In this section we look at 13 crystals of two elements, whose elastic constant C11, elastic constant C12, Young's modulus and volume per atom were calculated with LDA in SIESTA and are given in the table below.

| crystal | C11 (GPa) | C12 (GPa) | Young's modulus (GPa) | volume per atom (Å³) |
|---|---|---|---|---|
| YAs (rock salt) | 218.7 | 25 | 145.7 | 23.2 |
| GeSn (rock salt) | 152.7 | 26 | 59.4 | 23.2 |
| InAs (wurtzite) | 99.8 | 45 | 71.4 | 27.8 |
| WO3 (P6/mmm) | 405.2 | 93 | 299.6 | 14.8 |
| YRh (CsCl type) | 179.4 | 110 | 108.6 | 18.9 |
| PdTe (NiAs type) | 156.1 | 116 | 74.6 | 20.9 |
| NbZn3 (Cu3Au type) | 252.3 | 116 | 242.0 | 13.9 |
| Zn3Pd (P-6m2) | 212.5 | 121 | 145.8 | 13.4 |
| Hf3N4 (I-43d) | 133.4 | 129 | 47.9 | 14.8 |
| ZrC (zinc blende) | 184.6 | 149 | 93.4 | 15.8 |
| HfN (NiAs type) | 574.7 | 162 | 448.5 | 11.1 |
| NiPt3 (Cu3Au type) | 390.1 | 248 | 278.2 | 13.7 |
| RuO2 (rutile) | 331.6 | 307 | 244.5 | 10.1 |

Of the crystals in the table, HfN has the highest Young's modulus, 448.5 GPa, and Hf3N4 the lowest, 47.9 GPa. On the whole, crystals with a higher elastic constant C11 also tend to have a higher Young's modulus, although the trend is not without exceptions. YAs is one case that doesn't fit. Its elastic constant C11 of 218.7 GPa is higher than the 212.5 GPa of Zn3Pd. Its Young's modulus of 145.7 GPa is lower than the 145.8 GPa of Zn3Pd.